**Crystals of three elements: calculated maximum atomic spin moments**

Calculated values of the maximum atomic spin moments for 17 crystals of three elements are summarized below. The calculations used LDA as implemented in SIESTA 5.4.2. The crystal structures had been relaxed with rev-vdW-DF2 before these calculations. Only the mean atomic mass is not a computed quantity here, as it is determined by the formula.

| crystal | structure | mean atomic mass (u) | max. spin moment of an atom (μB) |
|---|---|---|---|
| ZnFeTe2 | P-4m2 | 94.1 | 2.9 |
| NbReS4 | P-6m2 | 67.9 | 0.0 |
| CrPt3Se8 | P2/m | 105.8 | 2.9 |
| NiIBr | R3m | 88.5 | 1.2 |
| CrSBr | Pmmn | 54.7 | 3.0 |
| Mn2Sb2O5 | P-3m1 | 48.2 | 4.5 |
| TaCrTe4 | Pmn2_1 | 123.9 | 2.9 |
| ReSnSe4 | P-3m1 | 103.5 | 0.8 |
| CrAsBr | P3m1 | 68.9 | 2.5 |
| CrPtTe4 | P2/m | 126.2 | 2.8 |
| CrFeBr6 | R3 | 73.4 | 3.7 |
| CdNi2Br6 | C2/m | 78.8 | 1.3 |
| TaFeSe4 | P-6m2 | 92.1 | 1.7 |
| VMo3Te8 | P-6m2 | 113.3 | 0.8 |
| FeSbSe4 | P-6m2 | 82.2 | 2.0 |
| ReSnSe4 | P3m1 | 103.5 | 0.6 |
| NbFeSe4 | P-6m2 | 77.4 | 1.7 |

The maximum atomic spin moment ranges from 0.0 μB for NbReS4 to 4.5 μB for Mn2Sb2O5. For these crystals, knowing the maximum atomic spin moment says little about the mean atomic mass.